Calculated distance to the site's neighbours, maximum atomic spin moment and gap between filled and empty levels for a set of point defects in crystals that contain fluorine

The table lists the distance to the site's neighbours, maximum atomic spin moment and gap between filled and empty levels of 15 point defects in crystals that contain fluorine, calculated at the r2SCAN level with the unnamed code.

```
crystal    crystal structure                      defect  mean distance to neighbours (Å)  max. spin moment of an atom (μB)  gap between filled and empty levels (eV)
MnF2                P4_2/mnm  Fe-doped, cell of 24 atoms                            2.083                              4.21                                     1.259
MnSb2F12                   –             16.7% Sn, sheet                            1.992                              4.20                                     0.068
KMgF3       cubic perovskite  Cu-doped, cell of 40 atoms                            2.013                              0.80                                     0.000
BaMgF4                Cmc2_1  Cu-doped, cell of 24 atoms                            2.037                              0.79                                     1.561
ZnF2                    Pbcn                      25% Cu                            2.029                              0.79                                     1.004
KZnF3       cubic perovskite  Cu-doped, cell of 40 atoms                            2.022                              0.75                                     0.000
CdPtF6                   R-3  Au-doped, cell of 32 atoms                            2.268                              0.54                                     0.000
LiAuF6                   R-3  Ni-doped, cell of 32 atoms                            1.760                              0.43                                     0.057
MgRhF6                   R-3  Sb-doped, cell of 32 atoms                            1.890                              0.42                                     0.000
MgInAg2F7               Imma  Cd-doped, cell of 44 atoms                            2.236                              0.32                                     0.000
LiF                rock salt  Zn-doped, cell of 54 atoms                            2.214                              0.23                                     0.832
Cs2YAgF6               Fm-3m  Cd-doped, cell of 40 atoms                            2.481                              0.23                                     0.315
KBe2BO3F2                R32   P-doped, cell of 36 atoms                            1.862                              0.21                                     1.508
NaLi4F5               I4/mmm  Cd-doped, cell of 50 atoms                            2.367                              0.14                                     0.617
ZnSnF6                   R-3  Ga-doped, cell of 32 atoms                            1.905                              0.11                                     0.000
```

Among the crystals considered, Cd-doped Cs2YAgF6 has the largest distance to the site's neighbours (2.481 Å), while Ni-doped LiAuF6 has the smallest (1.760 Å). No consistent trend connects the distance to the site's neighbours with the gap between filled and empty levels in the present data. The comparison of Cd-doped MgInAg2F7 with Zn-doped LiF is instructive: the distance to the site's neighbours is practically equal (2.236 Å versus 2.214 Å), while the gap between filled and empty levels differs clearly (0.000 eV versus 0.832 eV).